**Net spin moments per atom in crystals of space group P4mm**

Below are net spin moments per atom for 11 crystals of space group P4mm. The values come from PBEsol calculations run in GPAW. These calculations used structures already relaxed with PBE. The mean atomic mass is not a calculated result. It follows from the formula.

| crystal | mean atomic mass (u) | net moment per atom (μB) |
|---|---|---|
| MnFe4Ni3Pt2 | 84.5 | 1.72 |
| SrCaMn2Bi4 | 134.2 | 0.99 |
| TaFeNiPt | 122.6 | 0.86 |
| FeNi4Pd2Pt | 87.3 | 0.80 |
| Fe2Cu2SbAs | 72.6 | 0.76 |
| Mn2Al2GaPb | 73.5 | 0.68 |
| Mn2Al2GaGe | 51.0 | 0.64 |
| Co3PtSi4 | 60.5 | 0.14 |
| Ti4CoNiCu2 | 54.5 | 0.13 |
| FeCoSiGe | 53.9 | 0.10 |
| Al3CoPtRu | 72.7 | 0.03 |

MnFe4Ni3Pt2 has the largest net spin moment per atom in the table, 1.72 μB. Al3CoPtRu has the smallest, 0.03 μB. Crystals with a larger net spin moment per atom mostly have a higher mean atomic mass as well. Mn2Al2GaGe and Al3CoPtRu go against this. Mn2Al2GaGe has the larger net spin moment per atom (0.64 μB against 0.03 μB), yet its mean atomic mass is lower: 51.0 u against 72.7 u. The same break shows for MnFe4Ni3Pt2 against TaFeNiPt. With the larger net spin moment per atom, 1.72 μB against 0.86 μB, MnFe4Ni3Pt2 still has a mean atomic mass that is lower, 84.5 u against 122.6 u.